This section treats 15 tin vacancies in crystals that contain sulfur. The table gives their defect formation energy and gap between filled and empty levels, each computed with PBE+D3(BJ) in VASP 6.6.1.

```
crystal	crystal structure	defect	defect formation energy (eV)	gap between filled and empty levels (eV)
PtSn3S8	C2/m	Sn vacancy (site 1 of 2), cell of 23 atoms	3.36	1.03
HfSnS4	P-3m1	Sn vacancy, cell of 23 atoms	3.50	0.81
Sn4SeS7	Cm	Sn vacancy (site 3 of 4), cell of 23 atoms	3.46	0.79
Sn3SeS5	P3m1	Sn vacancy (site 2 of 3), cell of 35 atoms	3.47	0.71
Sn2SeS3	P3m1	Sn vacancy (next to 3 S and 3 Se), cell of 23 atoms	2.83	0.63
ZrSn2S6	C2/m	Sn vacancy, cell of 26 atoms	3.03	0.53
SnSeS	P3m1	Sn vacancy, cell of 26 atoms	3.19	0.36
Sn2Se3S	P3m1	Sn vacancy (next to 6 Se), cell of 23 atoms	2.77	0.34
TiSnS4	P-3m1	Sn vacancy, cell of 23 atoms	3.40	0.34
TiSn2Se3S3	P3m1	Sn vacancy (site 1 of 2), cell of 35 atoms	2.95	0.30
ZrSnS4	P2/m	Sn vacancy, cell of 23 atoms	3.38	0.30
SnS2	CdI2 type	Sn vacancy, −2.4% biaxial strain in the (0001) plane, cell of 26 atoms	4.46	0.29
GeSnSe3S	P3m1	Sn vacancy, cell of 23 atoms	2.74	0.09
HfSn3S8	Cm	Sn vacancy (site 2 of 3), cell of 23 atoms	3.38	0.00
ZrHfSn2S8	P3m1	Sn vacancy (site 2 of 2), cell of 35 atoms	3.35	0.00
```

Knowing the defect formation energy of a crystal in this table tells little about its gap between filled and empty levels. A near match in defect formation energy between the Sn vacancy in PtSn3S8 (3.36 eV) and the Sn vacancy in ZrSnS4 (3.38 eV) does not carry over to the gap between filled and empty levels, which is 1.03 eV for the one and 0.30 eV for the other.